Below are minimum direct gap, effective electron mass, volume per atom and effective hole mass for 9 crystals of space group Cm. The values were computed with r2SCAN+rVV10, using the unnamed code.

```
crystal     minimum direct gap (eV)  electron mass (mₑ)  volume per atom (Å³)  hole mass (mₑ)
V2MoO8                          1.7                 1.3                12.929            2.63
AgCNO                           2.6                 0.9                13.666            1.57
La3ScO6                         4.0                 3.1                15.551            1.93
MgSn3O4                         1.6                 0.4                15.854            1.69
Ge7SnS8                         1.3                 0.3                21.616            1.15
LaLuTa2S8                       0.9                 0.4                23.172            2.04
LaTa2AlS8                       1.2                 0.8                23.421            1.81
In6Se5S                         0.9                 0.1                28.946            0.23
Bi3SbTe5Se                      0.5                 0.1                33.525            0.14
```

Volume per atom: maximum 33.525 Å³ (Bi3SbTe5Se), minimum 12.929 Å³ (V2MoO8). Crystals with a larger volume per atom mostly have a smaller minimum direct gap. One exception: La3ScO6, with volume per atom 15.551 Å³, has a minimum direct gap of 4.0 eV, while V2MoO8, with volume per atom 12.929 Å³, has 1.7 eV. So La3ScO6 has the larger volume per atom but its minimum direct gap is larger. For La3ScO6 and MgSn3O4, volume per atom is almost the same (15.551 Å³, 15.854 Å³), while minimum direct gap is clearly not (4.0 eV, 1.6 eV). The mean volume per atom is 14.500 Å³ among the 4 crystals that contain oxygen and 26.136 Å³ among the others.